### Computed ionisation energy and electron affinity for sheets that contain selenium

We calculated the ionisation energy and electron affinity of 10 sheets that contain selenium. The calculations used PBE and were run in VASP. These calculations start from structures relaxed with a different method, PBE+D3(BJ).

<table>
<tr><th>crystal</th><th>form</th><th>ionisation energy (eV)</th><th>electron affinity (eV)</th></tr>
<tr><td>ZrSeS</td><td>2 layers</td><td>6.39</td><td>5.74</td></tr>
<tr><td>TiSe2</td><td>single layer</td><td>6.05</td><td>5.56</td></tr>
<tr><td>HfTiSe2S2</td><td>single layer</td><td>5.47</td><td>5.45</td></tr>
<tr><td>Sn3Se2S4</td><td>single layer</td><td>6.14</td><td>5.17</td></tr>
<tr><td>ZrHfSe4</td><td>single layer</td><td>5.48</td><td>5.09</td></tr>
<tr><td>Bi2Se3</td><td>2 layers</td><td>5.57</td><td>5.07</td></tr>
<tr><td>TiPtSnSe6</td><td>3 layers</td><td>5.37</td><td>4.89</td></tr>
<tr><td>BiSbTe2Se</td><td>3 layers</td><td>4.90</td><td>4.52</td></tr>
<tr><td>GaInSe2</td><td>4 layers</td><td>5.29</td><td>4.40</td></tr>
<tr><td>As2Se3</td><td>2 layers</td><td>5.13</td><td>4.39</td></tr>
</table>

The electron affinity ranges from 4.39 eV for As2Se3 to 5.74 eV for ZrSeS. In general, a higher ionisation energy goes with a larger electron affinity. Bi2Se3 and HfTiSe2S2 break the tendency. With 5.57 eV, Bi2Se3 has a higher ionisation energy than HfTiSe2S2, which has 5.47 eV. Yet the electron affinity of Bi2Se3, 5.07 eV, is smaller than that of HfTiSe2S2, 5.45 eV. The 3 crystals that contain sulfur have a mean electron affinity of 5.45 eV. The others have a mean of 4.85 eV.